What follows are the calculated density and maximum zone-centre phonon frequency without LO shift of 8 crystals of space group P-4m2. The method was PET-OMat-S, and the program was UPET 0.3.1.

| crystal | density (g/cm³) | max. phonon at Γ, no LO shift (cm⁻¹) |
|---|---|---|
| NbAlO4 | 5.0 | 707.0 |
| Fe2PCl | 4.9 | 299.1 |
| GaInAsP | 4.8 | 327.8 |
| La2CuRhSb4 | 7.6 | 183.0 |
| AlPN2 | 3.3 | 586.4 |
| Co2CuAuAs2 | 10.0 | 264.9 |
| Ba3Sr3Sn2S2 | 4.0 | 279.2 |
| ZnPbS2 | 5.1 | 266.6 |

Crystals with a higher density tend to have a lower maximum zone-centre phonon frequency without LO shift. NbAlO4 and Ba3Sr3Sn2S2 break the pattern. The density of NbAlO4, 5.0 g/cm³, is higher than the 4.0 g/cm³ of Ba3Sr3Sn2S2. Even so, its maximum zone-centre phonon frequency without LO shift is higher: 707.0 cm⁻¹ against 279.2 cm⁻¹. Co2CuAuAs2 has the highest density in the table. The lowest belongs to AlPN2.